Calculated band gaps of crystals that contain oxygen

Calculations with LAK in VASP 6.6.1 yield the band gaps of 10 crystals that contain oxygen, which the table collects. All structures used here had first been relaxed with r2SCAN. The mean atomic mass is not a result of the calculations but follows directly from the formula.

```
crystal     structure  band gap (eV)  mean atomic mass (u)
HfMoO5             Pm          1.065                    51
BaSrZrNbO6       Pmmm          0.000                    51
RuO2         fluorite          1.167                    44
RuO2           rutile          0.000                    44
YTaO4            P2/c          4.733                    56
ZrHf2GeO8        C222          4.744                    54
ZnSnO2             Pm          0.512                    54
NaNbO3            R3c          3.475                    33
HfWO4          P4/nmm          0.000                    71
LaTeO            Cmce          0.000                    94
```

No tendency connects the mean atomic mass with the band gap among these crystals.